### Values of minimum direct gap and mean nearest-neighbour distance for crystals that contain oxygen

Below are 16 crystals that contain oxygen with their minimum direct gap and mean nearest-neighbour distance. All values were calculated with revPBE using Quantum ESPRESSO.

| crystal | minimum direct gap (eV) | mean nearest-neighbour distance (Å) |
|---|---|---|
| LaGaO3 (R-3c) | 3.379 | 2.10 |
| Ba2TaAlO6 (P4/mmm) | 1.535 | 2.15 |
| PbZrO3 (cubic perovskite) | 2.519 | 2.28 |
| CaSnO3 (cubic perovskite) | 2.101 | 2.21 |
| LaLuO3 (P3m1) | 4.522 | 2.27 |
| ZrO2 (P4_2/nmc) | 4.169 | 2.08 |
| CaHfO3 (cubic perovskite) | 4.099 | 2.23 |
| LaYO3 (P3m1) | 4.470 | 2.34 |
| SiGeO4 (I-4) | 4.703 | 1.66 |
| HfPbO3 (cubic perovskite) | 2.543 | 2.27 |
| GaBiO3 (R-3c) | 2.526 | 2.09 |
| HfGeO4 (Cmmm) | 1.552 | 1.97 |
| SnO2 (rutile) | 0.639 | 2.10 |
| LuYO3 (P3m1) | 4.363 | 2.25 |
| TiO2 (P4_2/mnm) | 1.896 | 1.96 |
| LaYGa2O6 (P4/mmm) | 3.162 | 2.11 |

The largest mean nearest-neighbour distance in the table belongs to LaYO3, at 2.34 Å, and the smallest mean nearest-neighbour distance belongs to SiGeO4, at 1.66 Å. The minimum direct gap doesn't follow the mean nearest-neighbour distance in any obvious pattern across this table. With a mean nearest-neighbour distance of 2.27 Å for HfPbO3 and 2.25 Å for LuYO3, the two are almost level, yet their values of minimum direct gap differ clearly, at 2.543 eV and 4.363 eV.